Calculated values of longitudinal speed of sound and Young's modulus are reported here for 16 crystals of space group Imm2. They were obtained with the unnamed code at the PBEsol level.

```
crystal	longitudinal speed of sound (km/s)	Young's modulus (GPa)
GaIn2Bi3	2.855	41.1
GaIn2Sb3	3.669	59.4
In2BSb3	3.926	72.5
In5Sb2P3	4.136	68.4
Na2LiLu3Rh3Sb3	4.184	128.6
GaIn2As3	4.260	78.6
AlGaBSb3	4.624	91.5
Li3CoNi5Ge3	5.259	110.7
Be4CdSe4S	5.377	105.3
MgZn4S4O	5.603	86.8
W4SiGe7	5.780	363.4
W4Si3Ge5	6.124	394.4
MgZn4O5	6.126	111.1
Li3Co4Ni2Ge3	6.228	246.8
Ge2SnC3	7.237	298.0
Al5AsP3N	7.455	124.1
```

Across the table, the Young's modulus is highest for W4Si3Ge5 (394.4 GPa) and lowest for GaIn2Bi3 (41.1 GPa). On the whole, the longitudinal speed of sound tends to be higher where the Young's modulus is higher. A comparison of Na2LiLu3Rh3Sb3 and MgZn4S4O runs against this tendency. Na2LiLu3Rh3Sb3 has the higher Young's modulus of the two (128.6 GPa against 86.8 GPa), while its longitudinal speed of sound (4.184 km/s) is lower than that of MgZn4S4O (5.603 km/s). The values GaIn2As3 78.6 GPa, GaIn2Sb3 59.4 GPa, GaIn2Bi3 41.1 GPa show a monotonic decrease in the Young's modulus as the varying element descends its group.